Calculated maximum zone-centre phonon frequency without LO shift, shear modulus, density and bulk modulus for a set of crystals that contain arsenic

The maximum zone-centre phonon frequency without LO shift, shear modulus, density and bulk modulus shown below for 6 crystals that contain arsenic were calculated with PBE, with every run done in VASP.

| crystal | structure | max. phonon at Γ, no LO shift (cm⁻¹) | shear modulus (GPa) | density (g/cm³) | bulk modulus (GPa) |
|---|---|---|---|---|---|
| Li3As | Fm-3m | 373.10 | 32.3 | 2.760 | 39.17 |
| Al2BiAs | P-4m2 | 330.09 | 29.0 | 5.005 | 50.15 |
| In5SbAsP3 | R3m | 303.32 | 15.4 | 4.951 | 50.68 |
| Al3Ga2Sb2As3 | Cm | 340.47 | 34.4 | 4.370 | 55.89 |
| Ga3SbAsP | Cm | 333.40 | 38.6 | 4.880 | 58.03 |
| Ga3AlAs4 | P3m1 | 353.77 | 39.6 | 4.694 | 62.36 |

Of all the crystals in the table, Ga3AlAs4 has the highest shear modulus (39.6 GPa) and In5SbAsP3 has the lowest shear modulus (15.4 GPa). In this set, a higher shear modulus generally comes with a higher bulk modulus, although the relation is not strict. Li3As goes against the trend when set beside In5SbAsP3. Its shear modulus is higher, 32.3 GPa against 15.4 GPa, while its bulk modulus is lower, 39.17 GPa against 50.68 GPa. Averaged over the 3 crystals that contain gallium, the shear modulus is 37.5 GPa. For the remaining crystals the mean is 25.6 GPa. As is usual for PBE, the calculated volumes tend to be slightly too large, and the densities correspondingly slightly too low.